## Computed work function and density of states near the Fermi level of selected films with (100) faces

For 11 films with (100) faces, the work function and density of states near the Fermi level given here were calculated with PBEsol, using SIESTA. Before these calculations, the structures were relaxed with r2SCAN.

| crystal | crystal structure | film | work function (eV) | DOS within 0.2 eV of the Fermi level (states/eV per atom) |
|---|---|---|---|---|
| RuWO4(100) | Cmmm | 13.5 Å | 5.55 | 0.587 |
| RuB2(100) | Pmmn | 5.7 Å | 5.08 | 0.370 |
| TaPt3(100) | Pmmn | 6.8 Å | 5.05 | 0.378 |
| AlCu3Pt4(100) | I4/mmm | 9.9 Å | 4.97 | 0.368 |
| CrP2(100) | C2/m | 7.1 Å | 4.73 | 0.562 |
| Al2NiPt(100) | I4/mmm | 10.4 Å | 4.67 | 0.404 |
| HfNi2Si2(100) | I4/mmm | 7.4 Å | 4.51 | 0.821 |
| Ti2NiPtSi2(100) | Pmn2_1 | 5.6 Å | 4.27 | 0.982 |
| LaCuAuGe2(100) | I-4m2 | 4.3 Å | 3.93 | 0.391 |
| TaW(100) | Cmmm | 9.6 Å | 3.37 | 1.237 |
| La2Ni2Sn(100) | P4/mbm | 3.7 Å | 1.79 | 1.067 |

Where the density of states near the Fermi level is higher, the work function is mostly smaller. RuWO4(100) goes against this trend. Its density of states near the Fermi level is higher than that of AlCu3Pt4(100), 0.587 states/eV per atom against 0.368 states/eV per atom. Yet its work function is larger, 5.55 eV against 4.97 eV.